Films that contain zinc: band gap and ionisation energy

The table lists the band gap and ionisation energy of 15 films that contain zinc, calculated with r2SCAN in the unnamed code. The crystal structures had been relaxed with PBE before these calculations.

| crystal | crystal structure | film | band gap (eV) | ionisation energy (eV) |
|---|---|---|---|---|
| MgZn3Cd2O6(100) | C2 | 5.1 Å | 1.653 | 5.69 |
| Zn4NiO5(10-10) | – | 14 Å, Ni at the surface | 1.103 | 5.67 |
| ZnCd3Se2S2(010) | Cm | 10.4 Å | 1.871 | 6.06 |
| CaZn2Sb2(10-11) | P-3m1 | 13.8 Å | 0.621 | 4.14 |
| ZnSnN2(100) | Pca2_1 | 5.9 Å | 0.605 | 5.25 |
| MgZn3Se2S2(11-20) | P3m1 | 10.0 Å | 2.690 | 6.15 |
| MgZn2O3(010) | – | 15 Å, Zn at the surface | 2.015 | 6.33 |
| Zn3GeO4(11-20) | R3m | 8.5 Å | 1.279 | 5.75 |
| Zn3CdS4(11-20) | P3m1 | 9.8 Å | 2.623 | 6.39 |
| Mg2Zn3SnSe3S3(10-10) | P31m | 12.1 Å | 1.861 | 5.18 |
| ZnCdSe2(11-20) | R3m | 16.8 Å | 1.614 | 5.95 |
| Ba2ZnMoO6(110) | Fm-3m | 8.7 Å | 1.866 | 5.67 |
| ZnS(10-10) | P6_3mc | 13.3 Å | 2.297 | 6.07 |
| Mg2ZnO3(001) | Immm | 9.1 Å | 1.887 | 4.57 |
| MgZn3O4(11-20) | R-3m | 7.6 Å | 0.595 | 5.00 |

As a rule, the crystals with the higher ionisation energy are also those whose band gap is larger. Zn3GeO4(11-20) and Mg2ZnO3(001) go against this tendency. The ionisation energy of Zn3GeO4(11-20) is higher (5.75 eV against 4.57 eV), while its band gap is smaller: 1.279 eV against 1.887 eV. A similar ionisation energy does not guarantee a similar band gap. ZnSnN2(100) (5.25 eV) and Mg2Zn3SnSe3S3(10-10) (5.18 eV) are close in ionisation energy, yet their band gap is 0.605 eV and 1.861 eV.